The defect formation energy, maximum shift of a host atom and outward shift of the neighbours of 12 arsenic vacancies were calculated with SevenNet-0+D3(BJ), using SevenNet 0.13.0, and are collected in the table.

\begin{tabular}{lrrrrr}
\hline
crystal & crystal structure & defect & defect formation energy (eV) & max. shift of a host atom (Å) & mean outward shift of neighbours (Å) \\
\hline
Al3In3As5P & Pmm2 & As vacancy (site 5 of 5), cell of 23 atoms & 3.4 & 1.0 & -0.2 \\
BAs & zinc blende & As vacancy, cell of 53 atoms & 4.4 & 0.2 & 0.2 \\
Al2In3As2P3 & R3m & As vacancy (next to 4 Al), cell of 29 atoms & 3.6 & 0.6 & -0.3 \\
In3As2P & I-4m2 & As vacancy, −1.5\% biaxial strain in the (001) plane, cell of 29 atoms & 1.3 & 0.6 & -0.5 \\
Ga5Sb2As3 & R3m & As vacancy (site 2 of 3), cell of 29 atoms & 2.5 & 0.6 & -0.4 \\
In6As5P & Cm & As vacancy (site 2 of 5), cell of 35 atoms & 1.4 & 0.6 & -0.5 \\
Ga3AsN2 & Cmc2\_1 & As vacancy, cell of 35 atoms & 1.5 & 0.7 & -0.4 \\
InAs & zinc blende & As vacancy, cell of 31 atoms & 1.0 & 0.5 & -0.5 \\
Al2SbAs & P-4m2 & As vacancy, cell of 31 atoms & 2.7 & 0.6 & -0.5 \\
AlAs & zinc blende & As vacancy, cell of 31 atoms & 3.2 & 0.5 & -0.5 \\
AlGa5As4P2 & Pm & As vacancy (site 2 of 4), cell of 23 atoms & 2.7 & 0.6 & -0.4 \\
AlInAsP & R3m & As vacancy (next to 3 Al and 1 In), cell of 31 atoms & 2.9 & 1.3 & -0.4 \\
\hline
\end{tabular}

The defect formation energy and the outward shift of the neighbours tend to rise together. The tendency does not hold for the As vacancy in AlAs and the As vacancy in Ga3AsN2. Although the As vacancy in AlAs has the higher defect formation energy of the two (3.2 eV, 1.5 eV), its outward shift of the neighbours of -0.5 Å is smaller than the -0.4 Å of the As vacancy in Ga3AsN2. The defects carry no charge, and the atoms added or removed are exchanged with the pure elements.